# Comparing mean nearest-neighbour distance, ionisation energy and surface energy across films that contain bismuth

Here we have calculated the mean nearest-neighbour distance, ionisation energy and surface energy for 8 films that contain bismuth, using PBEsol as the method and GPAW as the program, and collected the results in a table.

| crystal | crystal structure | film | mean nearest-neighbour distance (Å) | ionisation energy (eV) | surface energy (J/m²) |
|---|---|---|---|---|---|
| Y2PdPtBi2(11-20) | R3m | 4.7 Å | 2.7008 | 3.56 | 1.11 |
| KBiS2(11-20) | R-3m | 6.1 Å | 2.8414 | 4.24 | 0.58 |
| TlBiTeSe(11-20) | R3m | 6.6 Å | 2.8287 | 4.40 | 0.48 |
| AlBBiAs(11-20) | R3m | 5.9 Å | 2.1448 | 4.48 | 0.62 |
| BiP(11-20) | R3m | 10.2 Å | 2.6314 | 4.53 | 0.57 |
| Li2LuBiS4(010) | C2/m | 5.8 Å | 2.5508 | 4.78 | 0.96 |
| In2BiP(11-20) | R3m | 4.4 Å | 2.5922 | 4.87 | 0.32 |
| Al2BiAs(11-20) | P3m1 | 4.2 Å | 2.4886 | 5.23 | 0.44 |

Of all the crystals listed, Al2BiAs(11-20) has the highest ionisation energy (5.23 eV) and Y2PdPtBi2(11-20) the lowest (3.56 eV). As a rule of thumb for this table, a higher ionisation energy mostly comes with a smaller mean nearest-neighbour distance, even if not every pair of crystals follows it. The comparison of In2BiP(11-20) with AlBBiAs(11-20) goes against the trend. Although In2BiP(11-20) has the higher ionisation energy of the two, 4.87 eV rather than 4.48 eV, its mean nearest-neighbour distance is larger: 2.5922 Å against 2.1448 Å. Looking only at the ionisation energy, we could hardly tell AlBBiAs(11-20) (4.48 eV) from BiP(11-20) (4.53 eV). Their mean nearest-neighbour distance, on the other hand, is clearly different, with 2.1448 Å and 2.6314 Å.